### Crystals of space group P-6m2 that contain nitrogen: density of states near the Fermi level and Poisson's ratio

The table holds 11 crystals of space group P-6m2 that contain nitrogen. It lists their density of states near the Fermi level and Poisson's ratio. The unnamed code was used to compute these with r2SCAN.

| crystal | DOS within 0.2 eV of the Fermi level (states/eV per atom) | Poisson's ratio |
|---|---|---|
| Ta2VN3 | 0.053 | 0.21 |
| NbW2CN2 | 0.285 | 0.23 |
| NbMo2CN2 | 0.283 | 0.22 |
| VW3N4 | 0.426 | 0.28 |
| VW2N3 | 0.475 | 0.26 |
| Hf3MoN4 | 0.483 | 0.30 |
| HfNb2VN4 | 0.235 | 0.25 |
| Ta4NbN5 | 0.028 | 0.21 |
| TiNb2N3 | 0.378 | 0.24 |
| Zr2TiNbN4 | 0.404 | 0.27 |
| TaMo3N4 | 0.320 | 0.23 |

The highest density of states near the Fermi level belongs to Hf3MoN4, with 0.483 states/eV per atom. The lowest belongs to Ta4NbN5, with 0.028 states/eV per atom. The Poisson's ratio mostly grows with the density of states near the Fermi level. A few crystals may break this pattern. An exception: TaMo3N4 has a density of states near the Fermi level of 0.320 states/eV per atom, above the 0.235 states/eV per atom of HfNb2VN4. Its Poisson's ratio, 0.23, is lower than the 0.25 of HfNb2VN4.